Computed lattice parameter a and elastic constant C11 of crystals of space group P-3m1 that contain tin

Let's look at 6 crystals of space group P-3m1 that contain tin. We use SIESTA with PBEsol to calculate their lattice parameter a and elastic constant C11, and the table sums them up. We don't compute the mean atomic mass. It follows directly from the chemical formula.

```
crystal,a (Å),C11 (GPa),mean atomic mass (u)
Cd2SnS3,3.927,117.56,73.28
SnP,4.121,76.84,74.84
Hg2SnS3,3.946,119.35,102.68
SnPb2Se3,4.315,93.51,128.34
CdAuSn2,4.489,89.24,136.70
Au3Pd4Sn2,4.033,109.15,139.33
```

Hg2SnS3 has the highest elastic constant C11 in the table, 119.35 GPa, and SnP has the lowest, 76.84 GPa. The table shows a clear tendency. Crystals whose elastic constant C11 is higher mostly have a lattice parameter a that is smaller. Compare Hg2SnS3 with Cd2SnS3. With 119.35 GPa against 117.56 GPa, Hg2SnS3 has the higher elastic constant C11, yet its lattice parameter a of 3.946 Å comes out larger than the 3.927 Å we find for Cd2SnS3.